For 18 films that contain niobium I calculated the surface energy, density of states near the Fermi level and work function with PBEsol, using GPAW. The results are in the table.

| crystal | crystal structure | film | surface energy (J/m²) | DOS within 0.2 eV of the Fermi level (states/eV per atom) | work function (eV) |
|---|---|---|---|---|---|
| TiNbC2(11-20) | R-3m | 9.3 Å | 3.727 | 0.4 | 3.95 |
| TiNbCN(11-20) | R3m | 7.7 Å | 3.221 | 0.5 | 3.59 |
| TaNb3N4(11-20) | P-6m2 | 5.9 Å | 2.905 | 0.7 | 3.94 |
| TiNbAlC(11-20) | P-3m1 | 7.7 Å | 2.798 | 0.7 | 3.46 |
| Ta2NbIr(110) | Heusler | 9.0 Å | 2.784 | 0.8 | 4.70 |
| TaNbC2(11-20) | P-6m2 | 7.6 Å | 2.754 | 0.4 | 3.88 |
| ZrNbN2(11-20) | P-6m2 | 7.6 Å | 2.737 | 0.6 | 3.85 |
| TaNbP2(11-20) | P-6m2 | 4.9 Å | 2.625 | 1.0 | 4.46 |
| NbSi2(0001) | P6_422 | 4.4 Å | 2.365 | 0.6 | 4.40 |
| TiNbRu2(110) | Heusler | 4.4 Å | 2.343 | 0.9 | 4.38 |
| NbW2SiGe5(010) | Cm | 9.3 Å | 2.052 | 0.7 | 4.35 |
| NbMoN2(11-20) | P-6m2 | 5.9 Å | 2.050 | 0.5 | 4.06 |
| NbAl(010) | Cmmm | 6.4 Å | 1.961 | 0.7 | 4.16 |
| NbAl2Ru(100) | I-4m2 | 3.9 Å | 1.897 | 1.0 | 3.98 |
| HfTaNbC3(010) | Imm2 | 6.7 Å | 1.765 | 0.2 | 3.38 |
| ScNbGa2(110) | P4/mmm | 10.2 Å | 1.394 | 0.7 | 3.76 |
| NbO2(001) | C2/m | 6.3 Å | 1.047 | 0.4 | 2.56 |
| NbVS4(010) | Cmmm | 4.1 Å | 0.729 | 1.3 | 5.45 |

Sorting by work function roughly sorts by density of states near the Fermi level too, since larger work functions tend to come with higher densities of states near the Fermi level. One pair that does not fit is TiNbC2(11-20) (work function 3.95 eV, density of states near the Fermi level 0.4 states/eV per atom) and TiNbAlC(11-20) (work function 3.46 eV, density of states near the Fermi level 0.7 states/eV per atom). The work function of TiNbC2(11-20) is larger, and still its density of states near the Fermi level is lower.

TiNbC2(11-20) and NbAl2Ru(100) have nearly the same work function (3.95 eV and 3.98 eV) but clearly different densities of states near the Fermi level: 0.4 states/eV per atom and 1.0 states/eV per atom. NbVS4(010) has the largest work function in the table, 5.45 eV, and NbO2(001) has the smallest work function, 2.56 eV.